The net spin moment per atom and density of states near the Fermi level shown for these 6 crystals that contain ruthenium are calculated values, obtained with RPBE in VASP. Before these calculations, the crystal structures were relaxed with PBEsol. These results say nothing about whether each crystal can be made. Some of them have so far existed only on paper.

| crystal | structure | net moment per atom (μB) | DOS within 0.2 eV of the Fermi level (states/eV per atom) |
|---|---|---|---|
| CoRu | Pm | 0.461 | 1.34 |
| FeRuBi2O6 | R3 | 0.391 | 0.65 |
| FeRuSb2O6 | R3 | 0.383 | 0.64 |
| BaRu2PbO6 | I-42m | 0.351 | 0.44 |
| SrRu2PbO6 | I-42m | 0.336 | 0.49 |
| CaRu2PbO6 | I-42m | 0.290 | 0.61 |

No other crystal in the table reaches the density of states near the Fermi level of CoRu, 1.34 states/eV per atom, and none falls below that of BaRu2PbO6, 0.44 states/eV per atom. Sorting the table by net spin moment per atom reveals a broad trend: crystals with a larger net spin moment per atom mostly have a higher density of states near the Fermi level too. The rule does not hold for every pair. BaRu2PbO6 has a larger net spin moment per atom than CaRu2PbO6 (0.351 μB against 0.290 μB), yet a lower density of states near the Fermi level (0.44 states/eV per atom against 0.61 states/eV per atom). Replacing one element, step by step, by the one below it in the same group lowers the density of states near the Fermi level throughout: CaRu2PbO6 0.61 states/eV per atom, SrRu2PbO6 0.49 states/eV per atom, BaRu2PbO6 0.44 states/eV per atom.